For 12 point defects in crystals that contain oxygen, the change in volume per atom and distance to the site's neighbours were calculated with PET-OMat-S+D3(BJ) in UPET, and the table gathers the results.

```
crystal,crystal structure,defect,change in volume (%),mean distance to neighbours (Å)
KAgO2,Cmcm,12.5% Sr,-1.3,2.58
ZrO2,Ccce,"25% N, −3.6% biaxial strain in the (110) plane",2.6,2.43
LuYO3,P3m1,"Ti-doped, cell of 30 atoms",-1.4,2.32
Li5TaO5,C2/m,"Hf-doped, cell of 66 atoms",0.9,2.05
ZnSiO3,R-3,12.5% Sn,3.6,2.05
LaCO,C2/m,"Ti-doped, cell of 24 atoms",-7.0,2.04
Ba2ZrTiO6,Fm-3m,"V-doped, cell of 40 atoms",-1.1,2.02
BaTiO3,Pmm2,"25% Nb, −1% biaxial strain in the (100) plane",1.3,2.02
V2O5,Pmmn,25% Sn,2.0,2.01
SrTiO3,cubic perovskite,"Fe-doped, cell of 40 atoms",-0.3,1.97
Al2O3,C2/m,8.33% F,0.8,1.93
SiO2,P3_121,16.7% B,-5.5,1.46
```

Ti-doped LaCO has the smallest change in volume per atom in the set, -7.0 %, while that of ZnSiO3 with 12.5% Sn is the largest, at 3.6 %. Set against each other, the changes in volume per atom and distances to the site's neighbours of these crystals scatter without a clear pattern.